The table below lists the calculated density of states near the Fermi level and work function of 7 films that contain tantalum, obtained with rev-vdW-DF2 in CP2K. The structures used here come from a prior relaxation with LDA.

\begin{tabular}{lrrrr}
\hline
crystal & crystal structure & film & DOS within 0.2 eV of the Fermi level (states/eV per atom) & work function (eV) \\
\hline
Ta2Nb2BC(10-10) & P-3m1 & 8.1 Å & 0.785 & 3.637 \\
TaMo4(110) & I4/m & 14.9 Å & 0.596 & 4.062 \\
TaVC2(10-10) & R-3m & 5.2 Å & 0.502 & 4.546 \\
Ta10Bi2As3P5(010) & – & 8 Å, Bi at the surface & 0.436 & 4.623 \\
Ta10Sb2As3P5(010) & – & 8 Å, Sb at the surface & 0.589 & 4.855 \\
Ta10Ge2As3P5(010) & – & 8 Å, Ge at the surface & 0.621 & 4.876 \\
Ta2AsP(010) & – & 8 Å, As at the surface & 0.632 & 4.945 \\
\hline
\end{tabular}

Of all entries, Ta2AsP(010) shows the largest work function, 4.945 eV, and Ta2Nb2BC(10-10) the smallest, 3.637 eV. For these crystals, the work function and the density of states near the Fermi level appear to vary independently of each other.